Elemental crystals and their calculated mean nearest-neighbour distance, density, density of states near the Fermi level and Fermi velocity

For 6 elemental crystals, the table reports mean nearest-neighbour distance, density, density of states near the Fermi level and Fermi velocity as obtained from calculations with rVV10. These calculations were carried out in the unnamed code.

\begin{tabular}{lrrrrr}
\hline
crystal & structure & mean nearest-neighbour distance (Å) & density (g/cm³) & DOS within 0.2 eV of the Fermi level (states/eV per atom) & mean Fermi velocity (×10⁵ m/s) \\
\hline
S & P4\_2/mnm & 1.9109 & 2.280 & 0.57 & 4.94 \\
Te & Pm-3m & 3.2353 & 6.257 & 0.60 & 15.31 \\
Y & fcc & 3.5712 & 4.584 & 1.58 & 3.45 \\
Sc & fcc & 3.2507 & 3.073 & 1.92 & 2.66 \\
Ac & fcc & 4.0191 & 8.212 & 1.92 & 3.92 \\
La & fcc & 3.7488 & 6.192 & 1.98 & 4.03 \\
\hline
\end{tabular}

The density of states near the Fermi level ranges from 0.57 states/eV per atom for S to 1.98 states/eV per atom for La. In most cases, a larger mean nearest-neighbour distance goes with a higher density of states near the Fermi level. One exception concerns Y and Sc. Of the two, Y has the larger mean nearest-neighbour distance, at 3.5712 Å compared with 3.2507 Å. Its density of states near the Fermi level of 1.58 states/eV per atom is nevertheless lower than the 1.92 states/eV per atom found for Sc.